## Table of surface energy, density of states near the Fermi level and work function for films with (110) faces

For 19 films with (110) faces, the surface energy, density of states near the Fermi level and work function were calculated with PBEsol. The calculations were run in GPAW, and the results are collected in the table.

| crystal | crystal structure | film | surface energy (J/m²) | DOS within 0.2 eV of the Fermi level (states/eV per atom) | work function (eV) |
|---|---|---|---|---|---|
| CaLaCd2(110) | Heusler | 5.4 Å | 0.78 | 0.717 | 3.28 |
| AlGaAu(110) | P4mm | 10.8 Å | 0.81 | 0.310 | 4.63 |
| Li2GaAu(110) | F-43m | 8.7 Å | 0.91 | 0.293 | 3.93 |
| CuAu3(110) | P4/mmm | 6.1 Å | 1.29 | 0.359 | 5.11 |
| AlGaNiPd(110) | P4mm | 6.2 Å | 1.38 | 0.458 | 4.82 |
| ZrTi2N3(110) | I4/mmm | 6.5 Å | 1.44 | 0.390 | 2.66 |
| TiMnGa2(110) | Pmmm | 8.8 Å | 1.46 | 0.865 | 4.46 |
| VCo2Sn(110) | Heusler | 4.2 Å | 1.56 | 1.277 | 4.71 |
| MnPd(110) | CsCl type | 13.0 Å | 1.56 | 0.510 | 4.61 |
| Ti2CuAu(110) | P4mm | 6.8 Å | 1.88 | 1.047 | 4.45 |
| Ti(110) | fcc | 10.0 Å | 2.08 | 1.645 | 3.39 |
| Nb(110) | bcc | 9.2 Å | 2.31 | 1.272 | 4.62 |
| AlFe3Co2(110) | P4/mmm | 3.9 Å | 2.34 | 0.816 | 4.80 |
| Fe2NiRu(110) | P4/mmm | 6.3 Å | 2.47 | 1.549 | 5.08 |
| TaNbP2(110) | Pmm2 | 8.2 Å | 2.57 | 0.409 | 4.07 |
| TiRu(110) | CsCl type | 4.3 Å | 2.64 | 0.752 | 4.46 |
| CrB4(110) | Immm | 4.9 Å | 2.73 | 0.506 | 5.27 |
| TaAlOs2(110) | Heusler | 4.4 Å | 2.92 | 0.907 | 4.72 |
| W2Mo3(110) | C2/m | 12.6 Å | 3.69 | 0.802 | 4.44 |

The work function of CrB4(110), 5.27 eV, is the largest value in the table. At the other end, 2.66 eV is obtained for ZrTi2N3(110). No clear relation between surface energy and work function is seen in this table.